### Calculated values: mean nearest-neighbour distance and formation energy of crystals of space group P3_121

For 8 crystals of space group P3_121, the table gives the mean nearest-neighbour distance and formation energy as calculated with MACE-MPA-0+D3(BJ) in MACE. Unlike the other columns, the mean atomic mass follows directly from the formula.

| crystal | mean atomic mass (u) | mean nearest-neighbour distance (Å) | formation energy (eV/atom) |
|---|---|---|---|
| AlNO4 | 17.50 | 1.45 | -1.164 |
| TiO2 | 26.62 | 1.83 | -3.093 |
| ZrO2 | 41.07 | 1.98 | -3.127 |
| GeO2 | 34.88 | 1.76 | -1.827 |
| AlPO4 | 20.33 | 1.57 | -2.841 |
| B2O3 | 13.92 | 1.37 | -2.559 |
| CO2 | 14.67 | 1.40 | -0.948 |
| AlAsO4 | 27.65 | 1.71 | -2.163 |

In general, the mean atomic mass is higher for crystals whose mean nearest-neighbour distance is larger. Against this tendency, TiO2 has a larger mean nearest-neighbour distance than GeO2 (1.83 Å and 1.76 Å) and still a lower mean atomic mass (26.62 u and 34.88 u). In the table, the largest mean nearest-neighbour distance belongs to ZrO2 (1.98 Å) and the smallest mean nearest-neighbour distance to B2O3 (1.37 Å). Going down the group in AlNO4 1.45 Å, AlPO4 1.57 Å, AlAsO4 1.71 Å, with only one element replaced, the mean nearest-neighbour distance increases throughout.